### Table of ionisation energy, band gap, electron affinity and surface energy for films that contain gallium

The table lists 11 films that contain gallium with their ionisation energy, band gap, electron affinity and surface energy. Every value comes from my PBE calculations in Quantum ESPRESSO.

```
crystal,crystal structure,film,ionisation energy (eV),band gap (eV),electron affinity (eV),surface energy (J/m²)
Sc5GaN6(100),C2/m,20.3 Å,3.5,0.240,3.3,1.07
Al2GaIn2As5(11-20),R3m,4.2 Å,5.3,1.710,3.6,0.42
Ga2In3As4P(11-20),R3m,8.4 Å,5.0,0.967,4.0,0.46
AlGa4P5(100),Imm2,7.8 Å,5.5,1.355,4.1,0.78
AlGaAg2O4(11-20),P-3m1,4.5 Å,5.4,1.184,4.2,1.04
Al2GaInN4(100),I-4,9.2 Å,4.8,0.477,4.3,2.42
AlGaO3(10-11),R-3,12.2 Å,7.1,2.525,4.5,1.66
Ga2AsN(11-20),R3m,5.5 Å,4.9,0.335,4.6,0.38
Ga2In3As2P3(100),Imm2,6.2 Å,5.0,0.376,4.6,0.59
Ga4As3P(010),Cm,6.0 Å,5.1,0.383,4.7,0.63
Al2Ga3P5(100),I-4m2,5.8 Å,5.5,0.510,5.0,0.86
```

Of all the crystals here, AlGaO3(10-11) has the largest band gap, 2.525 eV, and Sc5GaN6(100) the smallest band gap, 0.240 eV. There is a loose tendency for crystals with a larger band gap to have a higher ionisation energy too.

I'd point out Al2GaIn2As5(11-20) and Al2Ga3P5(100) as a counterexample. Al2GaIn2As5(11-20) has a band gap of 1.710 eV and Al2Ga3P5(100) one of 0.510 eV, while their ionisation energies are 5.3 eV and 5.5 eV, so the ionisation energy of Al2GaIn2As5(11-20) is lower. If I take only the 6 crystals that contain aluminium, the band gap averages 1.293 eV. The others average 0.460 eV.